For 7 crystals that contain barium, the densities of states near the Fermi level were calculated with r2SCAN in the unnamed plane-wave code and are given in the table. The crystal structures had been relaxed beforehand with a different method, PBE. The mean atomic mass is not a result of the calculations but follows from the formula.

```
crystal     structure  DOS within 0.2 eV of the Fermi level (states/eV per atom)  mean atomic mass (u)
BaSrPd4Bi4       C2/m                                                      0.498                148.66
BaPd2BiSb        Pmm2                                                      0.519                136.18
BaSrPd4Sb4       C2/m                                                      0.443                113.77
BaSrPd4As4       C2/m                                                      0.435                 95.03
BaSrPd4P4        C2/m                                                      0.388                 77.45
BaSrRu2O6       I-42m                                                      0.264                 52.31
Ba2VPO6        P4/mmm                                                      0.224                 45.26
```

Most crystals with a higher mean atomic mass also show a higher density of states near the Fermi level. An exception appears when BaSrPd4Bi4 is compared with BaPd2BiSb. With a mean atomic mass of 148.66 u against 136.18 u, BaSrPd4Bi4 has the higher mean atomic mass, while its density of states near the Fermi level (0.498 states/eV per atom) is lower than that of BaPd2BiSb (0.519 states/eV per atom). The density of states near the Fermi level grows steadily along BaSrPd4P4 0.388 states/eV per atom, BaSrPd4As4 0.435 states/eV per atom, BaSrPd4Sb4 0.443 states/eV per atom, BaSrPd4Bi4 0.498 states/eV per atom, where one element moves down its group. Of all entries, BaPd2BiSb has the highest density of states near the Fermi level (0.519 states/eV per atom) and Ba2VPO6 the lowest density of states near the Fermi level (0.224 states/eV per atom).